Using the unnamed code with PBEsol, we calculated the density, Poisson's ratio, Debye temperature and longitudinal speed of sound of 11 crystals of space group R3m. The table summarises these values.

```
crystal      density (g/cm³)  Poisson's ratio  elastic Debye temperature (K)  longitudinal speed of sound (km/s)
Ca2ClF3                 2.89            0.299                            373                                5.34
Al4SbAsP2               3.30            0.272                            398                                6.12
Al7As6P                 3.53            0.269                            397                                6.02
Ga7Sb2As2P3             5.00            0.247                            332                                4.94
ZnTe                    5.74            0.294                            223                                3.78
AlCdBiTe                6.00            0.309                            181                                3.32
CdCu3SiSnO8             6.12            0.397                            341                                5.48
AlInCdO4                6.18            0.389                            365                                5.87
GaCdBiTe                6.55            0.311                            171                                3.14
ZrSn2N4                 6.84            0.307                            487                                6.58
HfGeN2                  8.89            0.367                            331                                5.07
```

Crystals with a higher Poisson's ratio mostly have a higher density as well, although this is a tendency rather than a strict rule. An exception appears with Ca2ClF3 and Ga7Sb2As2P3. The density of Ca2ClF3 is lower (2.89 g/cm³, against 5.00 g/cm³ for Ga7Sb2As2P3), even though Ca2ClF3 has the higher Poisson's ratio (0.299, against 0.247). For the 3 crystals that contain phosphorus, the mean density comes to 3.94 g/cm³. The remaining crystals average 6.15 g/cm³.

Calculations of this kind do not tell us whether all of these crystals can actually be made. Some of them exist only on paper.